All entries in the table below, the minimum direct gap, ionisation energy and electron affinity of 9 films with (100) faces, are results of calculations with r2SCAN performed in VASP 6.6.1. The crystal structures had been relaxed beforehand with PBEsol.

```
crystal,crystal structure,film,minimum direct gap (eV),ionisation energy (eV),electron affinity (eV)
CsHF2(100),I4/mcm,15.3 Å,7.2,7.9,0.671
ZrO2(100),P4_2/nmc,5.4 Å,3.1,4.9,1.892
Zn6Te5Se(100),C2,12.7 Å,2.1,5.5,3.336
SiGeSn(100),Imm2,"6.2 Å, H-capped",1.5,4.8,3.306
AgIO4(100),I-42m,5.2 Å,1.4,7.1,5.846
CdPbSe2(100),Pmn2_1,4.0 Å,1.3,5.3,3.983
CdPb3Te4(100),C2/m,7.3 Å,0.9,4.3,3.747
GaIn4Sb5(100),Imm2,9.1 Å,0.9,4.7,3.846
Pb3Te2S(100),I4/mmm,11.1 Å,0.5,4.5,4.309
```

In this set, no crystal exceeds CsHF2(100) in minimum direct gap (7.2 eV), and none falls below Pb3Te2S(100) (0.5 eV). As a rule, crystals with a larger electron affinity tend to have a smaller minimum direct gap, though the tendency is not strict. One exception is AgIO4(100): its electron affinity of 5.846 eV is larger than that of CdPb3Te4(100) (3.747 eV), but its minimum direct gap, 1.4 eV, is larger than the 0.9 eV of CdPb3Te4(100). The 3 crystals that contain lead have a mean minimum direct gap of 0.9 eV, the others one of 2.7 eV.